I ran AM05 calculations in SIESTA for 8 crystals of space group Fm-3m. The table gives their mean nearest-neighbour distance and transverse speed of sound.

```
crystal     mean nearest-neighbour distance (Å)  transverse speed of sound (km/s)
Sr2TiSnO6                                2.1316                              4.27
Ba2NbAlO6                                2.1445                              4.17
Ba2TaAlO6                                2.1501                              3.80
RbKCd2F6                                 2.4041                              2.30
Ba6GeSnO2                                2.9205                              2.23
LiAg7                                    2.8607                              1.98
CsRbCd2Br6                               3.0044                              1.63
Cs2PtF6                                  2.2327                              1.15
```

Sr2TiSnO6 comes out with the highest transverse speed of sound, 4.27 km/s. At the other end is Cs2PtF6, with 1.15 km/s. Crystals with a higher transverse speed of sound mostly have a smaller mean nearest-neighbour distance. It is a tendency, not a strict rule. Compare Ba6GeSnO2 with Cs2PtF6. Ba6GeSnO2 has the higher transverse speed of sound of the two, 2.23 km/s against 1.15 km/s. Its mean nearest-neighbour distance is still larger, 2.9205 Å against 2.2327 Å.